Formation energy, mean nearest-neighbour distance, density and density of states near the Fermi level in a set of crystals of three elements

Listed below are 6 crystals of three elements together with their formation energy, mean nearest-neighbour distance, density and density of states near the Fermi level, each obtained from an MS2 calculation in VASP 6.6.1.

```
crystal   structure  formation energy (eV/atom)  mean nearest-neighbour distance (Å)  density (g/cm³)  DOS within 0.2 eV of the Fermi level (states/eV per atom)
CdGeSe2      P4/mmm                      -0.317                                2.806             6.43                                                       0.09
TaAl3Ni2     P4/mmm                      -0.521                                2.530             7.96                                                       0.38
PdPtGe        P-62m                      -0.547                                2.506            13.78                                                       0.22
Ta3NbC4        Cmmm                      -0.554                                2.218            12.80                                                       0.32
Y3ScO         Pm-3m                      -1.179                                2.632             4.74                                                       1.29
TaWO4         I-4m2                      -2.251                                1.992            10.62                                                       0.22
```

The mean nearest-neighbour distance and the density broadly move in opposite directions: entries whose mean nearest-neighbour distance is larger mostly have a density that is lower. An exception is PdPtGe compared with TaWO4: although the mean nearest-neighbour distance of PdPtGe is larger (2.506 Å against 1.992 Å), its density is higher (13.78 g/cm³ against 10.62 g/cm³). TaAl3Ni2 and PdPtGe are practically level in mean nearest-neighbour distance, with 2.530 Å and 2.506 Å, yet their density differs clearly, being 7.96 g/cm³ for the former and 13.78 g/cm³ for the latter.